# Table of crystals that contain lead with maximum zone-centre phonon frequency without LO shift and volume per atom

For 15 crystals that contain lead I ran MACE-MPA-0 calculations in MACE. The table gives the resulting maximum zone-centre phonon frequency without LO shift and volume per atom.

```
crystal             max. phonon at Γ, no LO shift (cm⁻¹)  volume per atom (Å³)
Cd3Pb3SeS5 (P3m1)                                    272                  31.2
NbPb2SbO6 (P4/mmm)                                   543                  14.8
MgSc2PbO6 (P-6m2)                                    620                  12.9
HfNbPb2O6 (Pmm2)                                     577                  14.5
BaZr2PbO6 (Amm2)                                     701                  15.3
AuSn2Pb2 (Ccc2)                                      108                  28.2
Pb2Sb2Te3S2 (Cm)                                     239                  33.8
Fe4HgPb (P-6m2)                                      201                  15.6
HfRuPb2O6 (P4mm)                                     720                  13.8
ZrRuPb2O6 (P4/mmm)                                   694                  14.0
HfNbPb2O6 (P4mm)                                     592                  14.5
Ta2PbO6 (R3)                                         879                  14.0
Si9Pb (C2)                                           273                  17.0
ZrPbS3 (P4mm)                                        397                  26.9
Ba3Ti2PbO9 (Cmmm)                                    687                  14.2
```

The maximum zone-centre phonon frequency without LO shift ranges from 108 cm⁻¹ for AuSn2Pb2 to 879 cm⁻¹ for Ta2PbO6. A higher maximum zone-centre phonon frequency without LO shift tends to go with a smaller volume per atom, though not in every case.

BaZr2PbO6 and MgSc2PbO6 go against this. BaZr2PbO6 has the higher maximum zone-centre phonon frequency without LO shift (701 cm⁻¹ against 620 cm⁻¹), yet its volume per atom is larger: 15.3 Å³ against 12.9 Å³. Compare Cd3Pb3SeS5 and Si9Pb: maximum zone-centre phonon frequency without LO shift 272 cm⁻¹ and 273 cm⁻¹, nearly equal. Volume per atom 31.2 Å³ and 17.0 Å³, clearly apart. The 9 crystals that contain oxygen have a mean maximum zone-centre phonon frequency without LO shift of 668 cm⁻¹. The others average 248 cm⁻¹.

I cannot tell from these calculations whether every crystal here can be made. Some of them exist only on paper.